In what follows, 10 point defects in crystals that contain nitrogen are compared by their distance to the site's neighbours and change in volume per atom, all calculated with PBEsol in VASP 6.6.1.

```
crystal   crystal structure                                           defect  mean distance to neighbours (Å)  change in volume (%)
Al2PN                  P3m1                       Se-doped, cell of 36 atoms                            2.407                   1.3
HfTi2CN2               Immm  25% Bi, −0.8% biaxial strain in the (100) plane                            2.350                   6.8
Ga2PN                  P3m1                       Si-doped, cell of 32 atoms                            2.295                   4.2
Zr3Hf5N8               P2/m                                          12.5% C                            2.257                   1.0
TiN               rock salt                       Ce-doped, cell of 32 atoms                            2.255                   4.5
HfN               rock salt                                         6.25% Li                            2.242                  -0.9
GaAlN2               Pmn2_1                        P-doped, cell of 32 atoms                            2.228                   4.3
Sc4Al3N7               R-3m                                         11.1% Zn                            2.201                   0.9
TiNF                 I4_1md                       In-doped, cell of 30 atoms                            2.128                   2.8
Si3N4                P6_3/m                                         8.33% Ga                            1.871                   2.2
```

Between Si3N4 with 8.33% Ga and Se-doped Al2PN lies the full spread in distance to the site's neighbours, from 1.871 Å to 2.407 Å. Judging from this table, the distance to the site's neighbours says little about the change in volume per atom. Although Ce-doped TiN and HfN with 6.25% Li are almost alike in distance to the site's neighbours, at 2.255 Å and 2.242 Å, their changes in volume per atom of 4.5 % and -0.9 % are clearly apart.